Table of minimum optical phonon frequency, bulk modulus, shear modulus and maximum zone-centre phonon frequency without LO shift for crystals that contain zirconium

For 7 crystals that contain zirconium, the minimum optical phonon frequency, bulk modulus, shear modulus and maximum zone-centre phonon frequency without LO shift were calculated with PET-MAD-S 1.6. The calculations were run in UPET, and the results are collected in the table.

```
crystal    structure  min. optical phonon at Γ (cm⁻¹)  bulk modulus (GPa)  shear modulus (GPa)  max. phonon at Γ, no LO shift (cm⁻¹)
MgZrN2          P3m1                            153.2                 164                 72.2                                661.12
Zr4HfV2N7         Cm                             95.4                 224                124.0                                566.63
ZrHf3N4         Cmmm                            108.0                 223                130.2                                526.48
ZrHf3N4         R-3m                             89.5                 222                130.5                                517.21
ZrWSi4          F222                            148.7                 158                119.2                                442.87
ZrTiSi2       Pmc2_1                            144.2                 134                 91.3                                426.00
Zr2TiSnS8       C2/m                             55.2                  46                 27.8                                348.92
```

When the crystals are compared by maximum zone-centre phonon frequency without LO shift, those with the higher values are mostly found to have a higher bulk modulus too. MgZrN2 and ZrHf3N4 (Cmmm) go against this. Although the maximum zone-centre phonon frequency without LO shift of MgZrN2 (661.12 cm⁻¹) is higher than that of ZrHf3N4 (Cmmm) (526.48 cm⁻¹), a lower bulk modulus is obtained for MgZrN2: 164 GPa against 223 GPa.